Table contents: distance to the site's neighbours and change in volume per atom of 15 point defects in crystals that contain germanium, from PET-MAD-S 1.6 calculations performed with UPET.

| crystal | crystal structure | defect | mean distance to neighbours (Å) | change in volume (%) |
|---|---|---|---|---|
| SiGe | R3m | 6.25% C | 2.060 | -4.0 |
| SiGeSn2O8 | Imm2 | Al-doped, cell of 48 atoms | 1.921 | -1.5 |
| Si13Ge3 | Cm | 7.69% P | 2.347 | -1.2 |
| Ge3Sn | R3m | 25% In | 2.578 | -0.5 |
| GeSn | R-3m | 7.14% P | 2.588 | -0.2 |
| Ge | P6_3/mmc | 3.12% Ga, −3% biaxial strain in the (0001) plane | 2.413 | -0.1 |
| Ge7Sn | Cm | P-doped, cell of 32 atoms | 2.477 | 0.0 |
| Pd3Pt3Si2Ge | Amm2 | 11.1% Cd | 2.859 | 0.1 |
| Cr3Ge | Pm-3n | 4.17% V | 2.660 | 0.6 |
| NiPtSiGe | Pmn2_1 | Ag-doped, cell of 32 atoms | 2.667 | 0.7 |
| CaSiGe | R3m | Zn-doped, cell of 36 atoms | 2.482 | 0.8 |
| SiGe2 | P3m1 | 25% Ga | 2.446 | 1.3 |
| Si4GeC5 | P3m1 | Sb-doped, cell of 40 atoms | 2.056 | 1.7 |
| Ti4Co7Ge6 | Im-3m | 14.3% Ru | 2.447 | 2.4 |
| GaCuGe2O6 | R3 | Sb-doped, cell of 40 atoms | 2.016 | 2.9 |

Pd3Pt3Si2Ge with 11.1% Cd has the largest distance to the site's neighbours in the table (2.859 Å), and Al-doped SiGeSn2O8 has the smallest distance to the site's neighbours (1.921 Å). Change in volume per atom varies independently of distance to the site's neighbours across the listed crystals, as far as the table shows. Distance to the site's neighbours is almost the same for SiGe with 6.25% C and Sb-doped Si4GeC5 (2.060 Å, 2.056 Å), whereas their change in volume per atom values are -4.0 % and 1.7 %.